For 15 crystals that contain indium, the table gives formation energy, bulk modulus and transverse speed of sound. Everything in it was computed with MACE-MPA-0+D3(BJ) in MACE 0.3.16.

| crystal | structure | formation energy (eV/atom) | bulk modulus (GPa) | transverse speed of sound (km/s) |
|---|---|---|---|---|
| ScAlInN3 | P2_1/m | -1.0519 | 223 | 4.60 |
| AlGa2InO6 | R3 | -2.2742 | 197 | 3.77 |
| ScInN2 | Imma | -0.9676 | 193 | 4.27 |
| Sc4Al2GaInO12 | R3 | -3.1389 | 181 | 4.33 |
| Sc2AlInO6 | R3 | -3.0952 | 181 | 4.21 |
| Y2InN3 | C2/m | -1.2181 | 160 | 3.81 |
| AlInCu2O4 | Pnnm | -1.6926 | 149 | 3.00 |
| MgGa2In2CdO8 | Pm | -1.9650 | 145 | 2.74 |
| Ga2InCuO4 | P-6m2 | -1.5509 | 144 | 3.07 |
| NbInC2 | P6_3mc | 0.5913 | 115 | 2.44 |
| Ga3In3AsP5 | Cm | -0.2632 | 74 | 2.71 |
| In3AsP2 | P6_3mc | -0.1779 | 65 | 2.25 |
| In3SbP2 | Cc | -0.1219 | 61 | 2.10 |
| In5SbAs2P2 | Imm2 | -0.1387 | 58 | 2.00 |
| AlGa3In2Sb3As3 | Cm | -0.1615 | 56 | 2.18 |

Crystals with a higher transverse speed of sound mostly have a higher bulk modulus as well, though not in every case. One exception is Sc4Al2GaInO12 compared with AlGa2InO6: the transverse speed of sound of Sc4Al2GaInO12 is higher (4.33 km/s against 3.77 km/s), but its bulk modulus is lower, at 181 GPa against 197 GPa. The 4 crystals that contain scandium have a mean transverse speed of sound of 4.35 km/s. The rest come to 2.73 km/s.